Calculated band gap and bulk modulus of crystals of space group Cm that contain nitrogen

The table below lists the band gap and bulk modulus of 11 crystals of space group Cm that contain nitrogen, as I calculated them with r2SCAN in the unnamed code.

```
crystal      band gap (eV)  bulk modulus (GPa)
Al4GaInN6              2.8               194.1
Sc3AlGaInN6            1.7               214.8
Sc3Ga2InN6             1.7               210.4
AlGaInN3               1.7               179.7
B6PN5                  1.7               317.1
Sc2AlIn3N6             1.6               152.4
Sc2AlGaN4              1.4               218.2
YSc4InN6               1.0               196.8
B6AsN5                 0.8               293.3
W2PN3                  0.7               298.3
Al5Ga3As4N4            0.0               102.7
```

There is no clear tendency linking the bulk modulus with the band gap among these crystals. I would point to Al4GaInN6 and YSc4InN6, whose bulk modulus is 194.1 GPa and 196.8 GPa, nearly the same, while the band gap is 2.8 eV for Al4GaInN6 and 1.0 eV for YSc4InN6. No crystal here has a bulk modulus above that of B6PN5 (317.1 GPa) or below that of Al5Ga3As4N4 (102.7 GPa).